Listed below are 7 palladium-doped crystals that contain oxygen together with their substitution energy and gap between filled and empty levels. These values were obtained from PBE calculations in VASP 6.6.1.

\begin{tabular}{lrrrr}
\hline
crystal & crystal structure & defect & substitution energy (eV) & gap between filled and empty levels (eV) \\
\hline
TiO2 & Pnma & Pd-doped, cell of 24 atoms & 10.1 & 0.719 \\
HfTiO4 & Cm & Pd-doped, cell of 48 atoms & 9.1 & 1.142 \\
Li2TaNbO6 & R3 & Pd-doped, cell of 40 atoms & 5.4 & 0.000 \\
Li2HfWO6 & R3 & Pd-doped, cell of 40 atoms & 5.5 & 0.000 \\
Zr3HfO8 & Immm & Pd-doped, cell of 24 atoms & 9.8 & 0.960 \\
Ba2NaCu2AgO4 & P-1 & Pd-doped, cell of 30 atoms & 1.0 & 0.047 \\
Cu2O & Pn-3m & Pd-doped, cell of 48 atoms & 0.5 & 0.000 \\
\hline
\end{tabular}

A mean gap between filled and empty levels of 0.701 eV is obtained for the 3 crystals that contain hafnium, against 0.192 eV for all others. In general, crystals with a higher substitution energy also have a larger gap between filled and empty levels, although the relation is not strict. One exception is Pd-doped TiO2, compared with Pd-doped HfTiO4. Although the substitution energy of Pd-doped TiO2 is higher (10.1 eV against 9.1 eV), its gap between filled and empty levels (0.719 eV) is smaller than that of Pd-doped HfTiO4 (1.142 eV).

The defects are neutral, and their energies refer to atoms exchanged with the pure elements.